### Computed formation energy and volume per atom for crystals that contain tellurium

Listed below are 8 crystals that contain tellurium together with their formation energy and volume per atom. These values were obtained from calculations with mBEEF performed in VASP.

```
crystal             formation energy (eV/atom)  volume per atom (Å³)
Be4Te3Se (P-4m2)                        -0.563                  21.0
GeSb2Te2Se2 (R-3m)                       0.096                  26.0
GeBi2Te2Se2 (R-3m)                       0.084                  27.5
ZnAl2Te4 (P-42m)                        -0.559                  31.1
GaAgHg2Te4 (I-42m)                      -0.307                  32.6
Al2CdTe4 (P-42m)                        -0.568                  33.4
MgCdTe2 (Pmc2_1)                        -0.791                  34.6
MgCd2Te3 (Pm)                           -0.712                  34.8
```

The formation energy ranged from -0.791 eV/atom for MgCdTe2 to 0.096 eV/atom for GeSb2Te2Se2. On the whole, the volume per atom decreased as the formation energy increased, so that crystals with a higher formation energy mostly had a smaller volume per atom. A comparison of GeBi2Te2Se2 and Be4Te3Se gave a contrary result: GeBi2Te2Se2 had a higher formation energy (0.084 eV/atom, against -0.563 eV/atom for Be4Te3Se), but its volume per atom was larger (27.5 Å³, against 21.0 Å³). A mean formation energy of -0.128 eV/atom was found for the 3 crystals that contain selenium, and one of -0.587 eV/atom for the rest. The crystals Be4Te3Se and ZnAl2Te4 had nearly the same formation energy (-0.563 eV/atom and -0.559 eV/atom) but clearly different values of volume per atom (21.0 Å³ and 31.1 Å³).